For 13 crystals of four elements, the table gives the mean nearest-neighbour distance, shear modulus and bulk modulus as calculated with PET-OMat-S in UPET.

```
crystal	structure	mean nearest-neighbour distance (Å)	shear modulus (GPa)	bulk modulus (GPa)
Cd4Te2SeS	Cm	2.70	14.4	40.3
Mg8Te2Se3S3	P3m1	2.55	15.2	43.3
GaIn4Sb2As3	Cm	2.65	23.7	44.7
ScZnAsSe	R3m	2.52	12.3	50.8
Ti2GaSeS2	C2	2.50	33.7	69.0
BaAl9FeNi	P-6m2	2.53	57.4	79.7
TiCoNi3Si10	R3m	2.34	53.8	137.7
Fe2CoNi4Pd	Pmmm	2.50	86.5	171.8
FeCoSiGe	P2_1	2.33	93.9	176.8
Zr2GaInN4	Cmmm	2.26	69.0	177.8
Al5CoPt3Ru	Amm2	2.59	59.9	182.0
Nb3CrC2N2	Cm	2.15	159.9	293.2
Ta4Nb2CN5	Pm	2.10	169.0	296.6
```

On the whole, a larger mean nearest-neighbour distance goes with a lower bulk modulus. Al5CoPt3Ru and Ti2GaSeS2 go against this tendency: Al5CoPt3Ru has the larger mean nearest-neighbour distance of the two (2.59 Å against 2.50 Å), yet its bulk modulus, 182.0 GPa, is higher than that of Ti2GaSeS2, 69.0 GPa. No crystal here exceeds Cd4Te2SeS in mean nearest-neighbour distance, and none falls below Ta4Nb2CN5.